Shear modulus, longitudinal speed of sound, maximum zone-centre phonon frequency without LO shift and Drude plasma energy of crystals of space group R-3m

Calculated with r2SCAN in the unnamed code, the shear modulus, longitudinal speed of sound, maximum zone-centre phonon frequency without LO shift and Drude plasma energy of 10 crystals of space group R-3m are summarized in the following table.

```
crystal,shear modulus (GPa),longitudinal speed of sound (km/s),"max. phonon at Γ, no LO shift (cm⁻¹)",Drude plasma energy (eV)
Ti2CO,146,9.2,687.9,5.718
ZrTaC2,208,7.4,697.4,6.223
ZrNbSi2,59,6.2,372.8,3.792
ZrMoSi2,53,6.1,358.2,3.730
ZrTaSi2,64,5.5,373.2,4.375
HfNbSi2,61,5.4,377.0,4.132
Re2W3,171,5.4,184.6,7.877
NbW4,136,5.3,254.8,7.002
Ta2Re3,157,5.2,201.3,6.215
Nb2W3,100,5.1,248.1,6.376
```

There is a clear tendency for the Drude plasma energy to be higher in crystals whose shear modulus is higher. For Ti2CO and Nb2W3, the trend does not hold: the shear modulus is 146 GPa for Ti2CO and 100 GPa for Nb2W3, whereas the Drude plasma energy is 5.718 eV and 6.376 eV, respectively, so the Drude plasma energy of Ti2CO is lower. Averaged over the 4 crystals that contain silicon, the Drude plasma energy is 4.007 eV. The remaining ones average 6.569 eV.